Listed below are the calculated shear modulus, Poisson's ratio and formation energy of 10 crystals that contain aluminium. All values come from PBE+D3(BJ) calculations carried out in CP2K 2026.2.

```
crystal	shear modulus (GPa)	Poisson's ratio	formation energy (eV/atom)
AlGaIn2Sb4 (I-42m)	22.6	0.2735	-0.058
AlGaIn2Sb4 (I-4)	25.3	0.2719	-0.082
Al4Sb3As (P-43m)	32.3	0.2625	-0.145
AlInS3 (P6_3/mmc)	32.6	0.3277	-0.876
AlInAsP (Pmm2)	35.3	0.2818	-0.336
Al3AsP2 (P3m1)	46.4	0.2617	-0.556
Al4AsP3 (R3m)	46.7	0.2649	-0.559
AlBSbN (R3m)	60.6	0.2721	-0.199
GaAlN2 (P-4m2)	111.4	0.2527	-1.014
AlN (zinc blende)	123.3	0.2404	-1.529
```

The table shows a tendency for the formation energy to be lower in crystals whose shear modulus is higher. The tendency does not hold for every pair. For AlBSbN, the shear modulus is higher than for AlInS3 (60.6 GPa and 32.6 GPa), but the formation energy is higher (-0.199 eV/atom and -0.876 eV/atom). Averaged over the 3 crystals that contain nitrogen, the shear modulus is 98.4 GPa. For the remaining crystals the mean is 34.5 GPa. Of all crystals listed, AlN has the highest shear modulus (123.3 GPa), while AlGaIn2Sb4 (I-42m) has the lowest (22.6 GPa).